I used VASP 6.6.1 with PBE to calculate the net spin moment per atom and density of states near the Fermi level of 14 films with (101) faces, and the table lists the results.

```
crystal         crystal structure                     film  net moment per atom (μB)  DOS within 0.2 eV of the Fermi level (states/eV per atom)
Pd3Pt5Rh2(101)                  –  11 Å, Rh at the surface                      0.37                                                        1.9
MnGa(101)                       –   9 Å, Ga at the surface                      1.41                                                        0.7
LaMn2Si2(101)              I4/mmm                   11.3 Å                      0.91                                                        0.8
Mn2AlGa(101)                    –   9 Å, Al at the surface                      1.37                                                        0.7
FeAgAu2(101)                    –  10 Å, Fe at the surface                      0.82                                                        0.8
Ni2Pd3Pt5(101)                  –  11 Å, Ni at the surface                      0.43                                                        1.8
Fe3Ni5Ru2(101)                  –  10 Å, Ru at the surface                      1.24                                                        1.1
BaMn2As2(101)              I4/mmm                    3.7 Å                      1.35                                                        0.8
NiPt(101)                  P4/mmm                   13.0 Å                      0.54                                                        1.6
CaCo2As2(101)              I4/mmm                   11.2 Å                      0.08                                                        0.7
BaMn2P2(101)               I4/mmm                    3.6 Å                      1.25                                                        0.9
FeNi(101)                  P4/mmm                    8.2 Å                      1.69                                                        0.9
VMo2N3(101)                     –    8 Å, V at the surface                      0.20                                                        0.4
Al2Fe3Ni5(101)                  –  10 Å, Al at the surface                      0.99                                                        0.7
```

Of the crystals in the table, FeNi(101) has the largest net spin moment per atom (1.69 μB) and CaCo2As2(101) the smallest (0.08 μB). In this table, the net spin moment per atom and the density of states near the Fermi level show no clear relation to each other. Taking the 3 crystals that contain platinum as a group, I obtain a mean net spin moment per atom of 0.45 μB, against 1.03 μB for all other entries.